Using Quantum ESPRESSO with PBEsol, we calculated the distance to the site's neighbours and change in volume per atom of 10 point defects in crystals that contain oxygen. The table summarizes the values.

| crystal | crystal structure | defect | mean distance to neighbours (Å) | change in volume (%) |
|---|---|---|---|---|
| HfTiO4 | P-42_1m | Cl-doped, cell of 24 atoms | 2.4582 | 4.872 |
| BaZrO3 | cubic perovskite | 4.76% N | 2.1552 | 0.570 |
| V2AuSbO7 | C2 | 16.7% Ti | 1.8324 | -1.824 |
| Li2H2SeO5 | P2_1 | 25% Hg | 2.5838 | 4.685 |
| AlAgO2 | P6_3/mmc | 25% Hg, +1% biaxial strain in the (0001) plane | 2.2753 | 3.976 |
| GaInO3 | P6_3/mmc | 25% Ge | 2.1377 | -0.951 |
| AlGaO3 | Cm | Ge-doped, cell of 30 atoms | 2.0448 | 2.756 |
| WO3 | ReO3 type | 25% Ta | 1.9532 | 2.346 |
| MgZn4CdO6 | P3m1 | 16.7% N | 1.9968 | -0.174 |
| Cr2O3 | R-3c | Zn-doped, cell of 40 atoms | 2.0790 | 0.519 |

The largest change in volume per atom in the table belongs to Cl-doped HfTiO4 (4.872 %), and the smallest belongs to V2AuSbO7 with 16.7% Ti (-1.824 %). In most cases, a larger change in volume per atom goes together with a larger distance to the site's neighbours. Comparing WO3 with 25% Ta with GaInO3 with 25% Ge shows an exception. The change in volume per atom of WO3 with 25% Ta is larger (2.346 % against -0.951 %), while its distance to the site's neighbours is smaller (1.9532 Å against 2.1377 Å). The same departure from the tendency is seen for Ge-doped AlGaO3 relative to BaZrO3 with 4.76% N. Ge-doped AlGaO3 has a larger change in volume per atom, 2.756 % as opposed to 0.570 %. Its distance to the site's neighbours is nevertheless smaller, at 2.0448 Å compared with 2.1552 Å for BaZrO3 with 4.76% N.